## Lattice parameter b, transverse speed of sound, lattice parameter a and Poisson's ratio of crystals of space group P2/m that contain nitrogen

The table lists the lattice parameter b, transverse speed of sound, lattice parameter a and Poisson's ratio of 11 crystals of space group P2/m that contain nitrogen. All values were calculated with MACE-MPA-0 in MACE.

```
crystal      b (Å)  transverse speed of sound (km/s)  a (Å)  Poisson's ratio
ZrTa2NbN4     3.16                              2.31  5.508           0.4136
TiTa2NbN4     3.06                              2.78  5.284           0.3700
Hf2TiWN4      3.16                              2.91  5.302           0.3279
GaInB2N4      3.32                              3.18  5.277           0.3402
Zr4Hf4SiCN6   3.29                              3.43  5.753           0.2825
Zr2HfN3       3.24                              3.71  5.618           0.2880
ZrTiCr2N4     3.08                              3.83  5.080           0.3151
Y6ScGaN8      3.39                              3.85  5.950           0.2631
HfTi2N3       3.09                              4.11  5.339           0.2645
Y6ScInN8      3.43                              4.31  5.946           0.2154
Y6ScAlN8      3.38                              4.33  5.874           0.2417
```

The transverse speed of sound is highest for Y6ScAlN8, at 4.33 km/s, and lowest for ZrTa2NbN4, at 2.31 km/s. There is a broad trend in the table. A higher Poisson's ratio tends to go with a lower transverse speed of sound, though not in every case.

Not every crystal fits. ZrTiCr2N4 has the higher Poisson's ratio (0.3151, against 0.2825 for Zr4Hf4SiCN6) but the higher transverse speed of sound (3.83 km/s, against 3.43 km/s). The 3 crystals that contain yttrium have a mean transverse speed of sound of 4.16 km/s. For the others, the mean is 3.28 km/s. In the series Y6ScAlN8 4.33 km/s, Y6ScGaN8 3.85 km/s, Y6ScInN8 4.31 km/s, one element moves down its group, but the transverse speed of sound neither rises nor falls all the way.